## Calculated densities of states near the Fermi level for crystals that contain hafnium

The values in this table were calculated, not taken from elsewhere: densities of states near the Fermi level for 13 crystals that contain hafnium, from PBE runs in SIESTA. All structures had been relaxed with PBEsol first, and the calculations here were done on those. The mean atomic mass was not a result of the calculations but followed from the formula.

```
crystal      structure  mean atomic mass (u)  DOS within 0.2 eV of the Fermi level (states/eV per atom)
HfTaNb2N4       P4/mmm                 75.16                                                       0.43
HfTa2Si6          C222                 78.77                                                       0.21
Hf3Ru3BiAs2         P3                133.06                                                       0.47
HfVWC2             R3m                 87.46                                                       0.31
HfAgGe          I4/mmm                119.66                                                       0.25
Hf2NbO6          P-3m1                 60.65                                                       0.69
Hf2TiNb2C5         R3m                 65.07                                                       0.29
Hf2Nb2VC5          R3m                 65.38                                                       0.36
Sc2Hf2Al3       P6/mmm                 75.41                                                       0.82
Hf3Ga2PC4          R3m                 75.39                                                       0.23
HfCdSeO2        P4/mmm                 80.37                                                       0.22
HfSi2             Fddd                 78.22                                                       0.30
ZrHfCN             R3m                 73.93                                                       0.24
```

I could not see any clear link between the mean atomic mass and the density of states near the Fermi level in these results. Sc2Hf2Al3 and Hf3Ga2PC4 had nearly the same mean atomic mass (75.41 u and 75.39 u) but clearly different density of states near the Fermi level: 0.82 states/eV per atom against 0.23 states/eV per atom.